Using UPET and PET-OMAD-S, we calculated the Young's modulus, lattice parameter a, Poisson's ratio and linear thermal expansion coefficient at 300 K of 10 crystals with the Heusler structure that contain silver, and the table that follows lists them for each crystal.

| crystal | Young's modulus (GPa) | a (Å) | Poisson's ratio | linear thermal expansion at 300 K (×10⁻⁶/K) |
|---|---|---|---|---|
| LiAg2Ge | 63.68 | 6.295 | 0.363 | 25.71 |
| MgZnAg2 | 68.31 | 6.375 | 0.367 | 23.30 |
| MgAlAg2 | 69.74 | 6.434 | 0.363 | 22.00 |
| YAlAg2 | 46.75 | 6.738 | 0.410 | 19.20 |
| YInAg2 | 69.97 | 6.877 | 0.358 | 18.14 |
| ScAlAg2 | 79.60 | 6.508 | 0.363 | 16.88 |
| Mg2AgRh | 59.02 | 6.330 | 0.395 | 16.86 |
| Y2TlAg | 69.30 | 7.326 | 0.320 | 16.35 |
| Y2AgAu | 82.10 | 7.118 | 0.328 | 15.61 |
| ZrCdAg2 | 94.30 | 6.654 | 0.356 | 14.99 |

As for the Poisson's ratio, the two ends of the range are marked by YAlAg2 with 0.410 and by Y2TlAg with 0.320. If you plot the Poisson's ratio against the Young's modulus, most points follow a falling trend, so a higher Young's modulus usually means a lower Poisson's ratio.

Contrary to this tendency, ScAlAg2 has a higher Young's modulus than Y2TlAg (79.60 GPa against 69.30 GPa), while its Poisson's ratio is higher (0.363 against 0.320). For the 3 crystals in the table that contain aluminium, the Poisson's ratio averages 0.379. The other crystals have a mean Poisson's ratio of 0.355.